**Change in volume per atom and distance to the site's neighbours calculated for point defects in crystals that contain tantalum**

Using UPET, the change in volume per atom and distance to the site's neighbours were calculated at the PET-OMat-S+D3(BJ) level for 12 point defects in crystals that contain tantalum, and the values are summarised in the following table.

<table>
<tr><th>crystal</th><th>crystal structure</th><th>defect</th><th>change in volume (%)</th><th>mean distance to neighbours (Å)</th></tr>
<tr><td>LuYTa2O8</td><td>C2</td><td>Mo-doped, cell of 24 atoms</td><td>-0.2</td><td>1.9029</td></tr>
<tr><td>TaAgS3</td><td>Pnma</td><td>12.5% Ca</td><td>3.0</td><td>2.7309</td></tr>
<tr><td>TaNbAl2O8</td><td>Cm</td><td>6.25% P</td><td>2.5</td><td>2.3932</td></tr>
<tr><td>YTaO4</td><td>P2/c</td><td>12.5% P</td><td>17.2</td><td>2.5448</td></tr>
<tr><td>TaSbO5</td><td>Pm</td><td>Ti-doped, cell of 28 atoms</td><td>-0.5</td><td>1.9891</td></tr>
<tr><td>ScTaO4</td><td>P2/c</td><td>Ge-doped, cell of 24 atoms</td><td>4.9</td><td>2.3759</td></tr>
<tr><td>Li2TaNbO6</td><td>R-3</td><td>W-doped, cell of 40 atoms</td><td>-0.1</td><td>1.9933</td></tr>
<tr><td>Ta2O5</td><td>Pbam</td><td>Nb-doped, cell of 28 atoms</td><td>0.2</td><td>1.9482</td></tr>
<tr><td>TaNbO5</td><td>P1</td><td>V-doped, cell of 42 atoms</td><td>-2.0</td><td>1.8447</td></tr>
<tr><td>Y2TaNbO8</td><td>C2</td><td>Ba-doped, cell of 24 atoms</td><td>6.8</td><td>2.6092</td></tr>
<tr><td>NaLiTa2O6</td><td>R3</td><td>Hf-doped, cell of 40 atoms</td><td>1.0</td><td>2.0642</td></tr>
<tr><td>TaVO5</td><td>P2_1/m</td><td>5% N</td><td>0.4</td><td>1.9812</td></tr>
</table>

YTaO4 with 12.5% P shows the largest change in volume per atom (17.2 %) and V-doped TaNbO5 the smallest (-2.0 %). Broadly speaking, the distance to the site's neighbours follows the change in volume per atom: where one is larger, the other is usually larger.

The comparison of YTaO4 with 12.5% P with TaAgS3 with 12.5% Ca runs counter to this trend. Although YTaO4 with 12.5% P has the larger change in volume per atom of the two (17.2 % against 3.0 %), its distance to the site's neighbours is smaller (2.5448 Å against 2.7309 Å). Separating the table into the 3 crystals that contain yttrium and the others gives mean changes in volume per atom of 7.9 % and 1.0 % respectively.